Values of mean nearest-neighbour distance and formation energy in crystals of three elements

Calculations with PET-MAD-S 1.6 in UPET supplied the mean nearest-neighbour distance and formation energy of the 9 crystals of three elements shown in the table. The mean atomic mass is given by the composition alone and requires no calculation of the crystal.

| crystal | structure | mean nearest-neighbour distance (Å) | mean atomic mass (u) | formation energy (eV/atom) |
|---|---|---|---|---|
| Al2AsN | P3m1 | 2.044 | 35.72 | −0.6476 |
| TiNbB | P3m1 | 2.228 | 50.53 | −0.3200 |
| Ga3AsN2 | P3m1 | 2.050 | 52.02 | −0.2890 |
| RbLiSe | P4/nmm | 2.925 | 57.13 | −1.3939 |
| AlGa2As3 | P6_3mc | 2.456 | 65.20 | −0.4890 |
| SiGe18Pb | Pm | 2.462 | 77.13 | 0.0452 |
| BaRh2P2 | I4/mmm | 2.557 | 81.02 | −1.1123 |
| In5SbP4 | Imm2 | 2.582 | 81.98 | −0.3205 |
| Ti2TaW | Heusler | 2.788 | 115.13 | 0.0673 |

- The mean nearest-neighbour distance and the mean atomic mass tend to rise together in this table.
- One departure from the trend concerns RbLiSe and BaRh2P2. The mean nearest-neighbour distance is 2.925 Å for RbLiSe and 2.557 Å for BaRh2P2, while the mean atomic mass is 57.13 u and 81.02 u respectively, so the mean atomic mass of RbLiSe is lower.
- The mean nearest-neighbour distance ranges from 2.044 Å for Al2AsN to 2.925 Å for RbLiSe.